## Computed change in volume per atom and distance to the site's neighbours, point defects in crystals that contain molybdenum

The table gives change in volume per atom and distance to the site's neighbours for 9 point defects in crystals that contain molybdenum, calculated with PET-OMat-S in UPET 0.3.1.

| crystal | crystal structure | defect | change in volume (%) | mean distance to neighbours (Å) |
|---|---|---|---|---|
| WMoN2 | Pmm2 | 25% S | 10.277 | 2.3492 |
| MoN | P6_3mc | 12.5% S | 5.425 | 2.3498 |
| Ba3MoO6 | C2/m | P-doped, cell of 30 atoms | 4.588 | 2.5995 |
| W2MoSi4Ge2 | Imm2 | Bi-doped, cell of 27 atoms | 4.043 | 2.7858 |
| HfV2MoO8 | Cmmm | Nb-doped, cell of 24 atoms | 2.869 | 2.0134 |
| Cu2Ru3Mo | P-6m2 | 16.7% Au | 2.430 | 2.7970 |
| NiMoO4 | P2/c | Fe-doped, cell of 24 atoms | 1.639 | 2.1416 |
| TiMoN2 | P-6 | 11.1% Nb | 0.648 | 2.1572 |
| TaWMo2 | P2/m | 12.5% Zr | 0.499 | 2.8082 |

The smallest change in volume per atom is that of TaWMo2 with 12.5% Zr, 0.499 %. The largest is that of WMoN2 with 25% S, 10.277 %. In this set, the distance to the site's neighbours does not follow the change in volume per atom in any clear way.